Point defects in crystals that contain indium: maximum gap near the Fermi level and substitution energy

The maximum gap near the Fermi level and substitution energy shown here for 18 point defects in crystals that contain indium were not measured but calculated, with PBE as implemented in VASP 6.6.1.

```
crystal      crystal structure                                                             defect  max. gap near the Fermi level (eV)  substitution energy (eV)
ScAl2InO6                   R3                                         Cd-doped, cell of 40 atoms                                2.97                       7.1
ScZnInO4                  Imma                                         Ga-doped, cell of 28 atoms                                2.06                       4.2
AlInCu2O4                P-3m1                                         Zn-doped, cell of 32 atoms                                0.64                       3.9
Al3Ga2InN6                  P1                                         Mn-doped, cell of 36 atoms                                0.72                       3.4
Y2ScInN4                 I-4m2                                          C-doped, cell of 32 atoms                                0.47                       3.4
Al2GaIn2N5                 R3m                                          C-doped, cell of 30 atoms                                0.82                       2.9
AlGaIn2O6                   R3                                         Mg-doped, cell of 40 atoms                                1.91                       2.8
AlInP2                      Cm                                         Pb-doped, cell of 32 atoms                                0.59                       2.4
AlInCdO4                  Imma                                         Cu-doped, cell of 28 atoms                                0.65                       1.9
ScAlIn2N4                 P2/m  Cd-doped, −1% biaxial strain in the (001) plane, cell of 32 atoms                                0.70                       1.8
InAlN2                    P3m1                                         Ga-doped, cell of 36 atoms                                0.60                       1.7
Al3Ga2InAs6                 Cm                                         Si-doped, cell of 24 atoms                                0.53                       1.6
GaInSeS                      –                                  Pb-doped, sheet, cell of 36 atoms                                1.02                       1.4
Sc4In3N7                  C2/m                                          S-doped, cell of 28 atoms                                1.32                       1.0
Sc3In2N5                  C2/m                                         Co-doped, cell of 30 atoms                                0.93                       0.9
GaInBi2O6                   R3                                         Cd-doped, cell of 30 atoms                                1.94                       0.5
YSc2InN4                 I-4m2                                         Si-doped, cell of 32 atoms                                0.95                      -0.4
Cs2NaInF6                Fm-3m                                         Ca-doped, cell of 40 atoms                                4.91                      -0.8
```

The values in the table gave no indication that the maximum gap near the Fermi level depended on the substitution energy in a systematic way. Of the crystals in the table, Cd-doped ScAl2InO6 had the highest substitution energy, at 7.1 eV, and Ca-doped Cs2NaInF6 the lowest, at -0.8 eV. Among the crystals in the table, 6 contain oxygen. Their mean substitution energy was 3.4 eV, while that of the others was 1.6 eV.